The following table gathers the surface energy and mean nearest-neighbour distance of 10 films that contain silver. All values come from calculations with PET-OMat-S, carried out in UPET.

\begin{tabular}{lrrrr}
\hline
crystal & crystal structure & film & surface energy (J/m²) & mean nearest-neighbour distance (Å) \\
\hline
InAgSe2(110) & I-42d & 8.8 Å & 0.261 & 2.5920 \\
GaAgBrN(11-20) & R3m & 5.0 Å & 0.450 & 2.0968 \\
SrAgSF(100) & P4/nmm & 8.1 Å & 0.638 & 2.4724 \\
MgTiTlAg(110) & F-43m & 4.8 Å & 0.715 & 2.8121 \\
AlAg(11-20) & R-3m & 5.9 Å & 0.798 & 2.6858 \\
TaAgO3(11-20) & R-3c & 8.2 Å & 0.870 & 2.0278 \\
AlCuAg2(010) & Cm & 7.4 Å & 1.144 & 2.5792 \\
CoAg(11-20) & WC type & 4.0 Å & 1.156 & 2.4728 \\
NiCu3Ag2(100) & C2/m & 15.9 Å & 1.217 & 2.5840 \\
Ti2AlCo4Ag(100) & Cmmm & 9.1 Å & 2.086 & 2.4674 \\
\hline
\end{tabular}

Comparing the mean nearest-neighbour distance with the surface energy, we find no clear pattern connecting the two for these crystals. In the table, Ti2AlCo4Ag(100) has the highest surface energy and InAgSe2(110) the lowest, with values of 2.086 J/m² and 0.261 J/m² respectively. A similar mean nearest-neighbour distance does not guarantee a similar surface energy. For SrAgSF(100) and Ti2AlCo4Ag(100) the mean nearest-neighbour distance is 2.4724 Å and 2.4674 Å, but the surface energy is 0.638 J/m² and 2.086 J/m².